Films with (010) faces: band gap and ionisation energy

The table lists the band gap and ionisation energy of 7 films with (010) faces. All values were calculated with HISS+SOC in the unnamed code. Before these calculations, all structures had been relaxed with HSE06.

| crystal | crystal structure | film | band gap (eV) | ionisation energy (eV) |
|---|---|---|---|---|
| HfO2(010) | Pnma | 8.2 Å | 6.29 | 8.904 |
| TaGaO4(010) | P2/c | 16.7 Å | 5.84 | 9.457 |
| Ag2SnTe2Se(010) | Cmc2_1 | 13.4 Å | 1.09 | 5.427 |
| Sr2ZnBiP(010) | P2_1/m | 4.5 Å | 1.57 | 4.287 |
| YS2(010) | C2/m | 8.5 Å | 3.33 | 5.916 |
| SrAgBiSe3(010) | P2_1/m | 6.3 Å | 1.25 | 5.362 |
| NbGaO4(010) | P2/c | 16.7 Å | 5.35 | 9.230 |

The ionisation energy of TaGaO4(010) is the highest in this set, at 9.457 eV. At the other end, Sr2ZnBiP(010) has an ionisation energy of 4.287 eV. In this table, ionisation energy and band gap mostly rise together. A few crystals may depart from this. The trend does not hold for Ag2SnTe2Se(010) and Sr2ZnBiP(010). Ag2SnTe2Se(010) has a higher ionisation energy than Sr2ZnBiP(010) (5.427 eV and 4.287 eV). Its band gap of 1.09 eV is still smaller than the 1.57 eV of Sr2ZnBiP(010). Averaged over the 3 crystals that contain oxygen, the ionisation energy is 9.197 eV. Averaged over the rest, it is 5.248 eV.